Crystals that contain aluminium: maximum atomic spin moments

This table covers 17 crystals that contain aluminium. Its columns give the maximum atomic spin moments. The numbers come from r2SCAN calculations run in VASP 6.6.1. Before these calculations, the structures were relaxed. The method used for that step was PBE+U. The mean atomic mass is not a calculated result. It follows directly from the chemical formula.

| crystal | structure | mean atomic mass (u) | max. spin moment of an atom (μB) |
|---|---|---|---|
| MnAlF5 | Cmcm | 25.3 | 4.64 |
| Sr2MnAl3O8 | P2_1 | 31.4 | 3.60 |
| LaMnAlO5 | P3_1 | 37.6 | 2.79 |
| AlGaCo4O7 | P6_3/mmc | 34.2 | 2.59 |
| MnAlW2O8 | Pc | 48.1 | 4.42 |
| Al6Co2B4O17 | Cm | 20.5 | 2.66 |
| MgMnAlO4 | Imma | 24.3 | 3.71 |
| Li2Cr2Al2O7 | P-31c | 21.8 | 2.69 |
| Mn2AlReO6 | R3 | 41.9 | 4.50 |
| Ca2AlFeO5 | Ima2 | 27.0 | 4.00 |
| Ba2Al6FeO12 | R-3 | 32.6 | 3.71 |
| Mn4AlSiO8 | P-1 | 28.8 | 4.55 |
| NaCrAlO4 | P2_13 | 23.7 | 1.84 |
| AlTl2NiF7 | Imma | 57.0 | 1.78 |
| V3AlCu3O8 | C2/m | 33.2 | 1.84 |
| BaAl2Fe2O7 | C2/c | 34.6 | 3.94 |
| BaAlNiF7 | C2/c | 35.6 | 1.77 |

The maximum atomic spin moment does not rise or fall in any clear way with the mean atomic mass. For these crystals, the two seem unrelated. Let us start with the maximum atomic spin moment. MnAlF5 has the largest maximum atomic spin moment in the table, at 4.64 μB. BaAlNiF7 has the smallest, at 1.77 μB. The mean atomic mass hardly differs between AlGaCo4O7 (34.2 u) and BaAl2Fe2O7 (34.6 u). The maximum atomic spin moment differs clearly: 2.59 μB for AlGaCo4O7, 3.94 μB for BaAl2Fe2O7.